Point defects in crystals that contain nitrogen: substitution energy and maximum gap near the Fermi level

This entry collects substitution energy and maximum gap near the Fermi level for 12 point defects in crystals that contain nitrogen. None of the values is measured: I calculated all of them in Quantum ESPRESSO with LDA.

\begin{tabular}{lrrrr}
\hline
crystal & crystal structure & defect & substitution energy (eV) & max. gap near the Fermi level (eV) \\
\hline
InAlN2 & P3m1 & Sn-doped, cell of 36 atoms & 3.6 & 0.83 \\
Si2GeN4 & R3m & Sb-doped, cell of 28 atoms & 4.1 & 1.96 \\
GaAlN2 & P-4m2 & Si-doped, cell of 32 atoms & 7.2 & 0.96 \\
Mg2SiGeN4 & Pc & S-doped, cell of 32 atoms & 3.4 & 2.63 \\
AlBN2 & – & Si-doped, sheet, cell of 32 atoms & 1.6 & 2.32 \\
Ge5SnN8 & R-3m & C-doped, cell of 28 atoms & 3.4 & 1.02 \\
In5BN6 & P31m & Sn-doped, cell of 36 atoms & 0.6 & 0.25 \\
YScAl2N4 & P2/m & Si-doped, cell of 32 atoms & 1.9 & 0.46 \\
Sc2AlInN4 & P2/m & Mn-doped, −0.5\% biaxial strain in the (001) plane, cell of 32 atoms & 4.0 & 0.69 \\
ScAlInN3 & P3m1 & S-doped, cell of 24 atoms & 2.5 & 1.50 \\
Si2GeSn3N8 & Pm & B-doped, cell of 28 atoms & 3.1 & 1.56 \\
Sc3AlInN5 & R3m & Hg-doped, cell of 40 atoms & 6.5 & 0.58 \\
\hline
\end{tabular}

- No crystal here exceeds the maximum gap near the Fermi level of S-doped Mg2SiGeN4, which is 2.63 eV, and none falls below that of Sn-doped In5BN6, which is 0.25 eV.
- The substitution energy does not follow the maximum gap near the Fermi level in any clear way here.
- The 3 crystals that contain silicon have a mean maximum gap near the Fermi level of 2.05 eV. The others average 0.96 eV.

Defect energies in this entry are for neutral defects whose atoms are exchanged with the pure elements.